### Mean nearest-neighbour distance, Poisson's ratio and Debye temperature for a set of crystals of space group Immm that contain nitrogen

The table below lists the mean nearest-neighbour distance, Poisson's ratio and Debye temperature of 7 crystals of space group Immm that contain nitrogen, all of which were calculated with SevenNet-l3i5 in SevenNet.

| crystal | mean nearest-neighbour distance (Å) | Poisson's ratio | elastic Debye temperature (K) |
|---|---|---|---|
| Zr2HfCN2 | 2.28 | 0.263 | 545.03 |
| Sn2SN2 | 2.28 | 0.290 | 375.15 |
| YSc2N3 | 2.28 | 0.226 | 707.24 |
| Zr2HfN3 | 2.27 | 0.289 | 527.85 |
| Zr2MoN3 | 2.23 | 0.341 | 512.64 |
| Hf3Mo2N5 | 2.22 | 0.375 | 356.17 |
| Nb2CrCN2 | 2.08 | 0.318 | 517.07 |

Looking across the table, the mean nearest-neighbour distance and the Poisson's ratio mostly move in opposite directions, so that a larger mean nearest-neighbour distance usually comes with a lower Poisson's ratio. This tendency does not hold everywhere. Sn2SN2 has a larger mean nearest-neighbour distance than Zr2HfN3 (2.28 Å against 2.27 Å), yet its Poisson's ratio of 0.290 is higher than the 0.289 of Zr2HfN3.